Films that contain scandium: surface energy, band gap and electron affinity

For 12 films that contain scandium I have put together the surface energy, band gap and electron affinity below. None of these numbers are measured. They come from PBEsol calculations run in Quantum ESPRESSO 7.5.

| crystal | crystal structure | film | surface energy (J/m²) | band gap (eV) | electron affinity (eV) |
|---|---|---|---|---|---|
| YSc4N5(110) | I4/mmm | 4.6 Å | 1.18 | 0.209 | 2.8 |
| Sc2Al2InN5(100) | C2/m | 13.2 Å | 2.89 | 0.398 | 3.6 |
| ScAlN2(010) | C2/m | 7.6 Å | 2.94 | 0.679 | 3.2 |
| Sc4AlN5(110) | I4/mmm | 4.4 Å | 1.27 | 0.706 | 2.8 |
| Sc2AlN3(010) | C2/c | 9.3 Å | 2.69 | 0.768 | 3.3 |
| Y2ScInN4(110) | P4mm | 7.1 Å | 1.02 | 1.033 | 2.5 |
| ScAl3In2N6(10-10) | P31m | 4.9 Å | 1.71 | 1.050 | 4.1 |
| ScGaN2(11-20) | R-3m | 9.3 Å | 2.27 | 1.175 | 2.9 |
| Sc2InN3(110) | I4/mmm | 9.1 Å | 1.12 | 1.176 | 3.0 |
| Sc3InN4(100) | I4/mmm | 9.0 Å | 1.16 | 1.255 | 2.8 |
| ScAlMgO4(11-20) | R3m | 8.1 Å | 1.32 | 3.665 | 2.0 |
| Sc2O3(100) | C2/m | 5.6 Å | 0.92 | 3.805 | 2.6 |

Of the crystals in the table, ScAl3In2N6(10-10) has the largest electron affinity (4.1 eV) and ScAlMgO4(11-20) the smallest electron affinity (2.0 eV). There is a tendency for a higher surface energy to go with a larger electron affinity. It is a tendency, not a strict rule. Compare ScAlMgO4(11-20) with Sc2InN3(110): the surface energy is 1.32 J/m² for ScAlMgO4(11-20) and 1.12 J/m² for Sc2InN3(110), so ScAlMgO4(11-20) has the higher surface energy. Even so, its electron affinity of 2.0 eV is smaller than the 3.0 eV of Sc2InN3(110).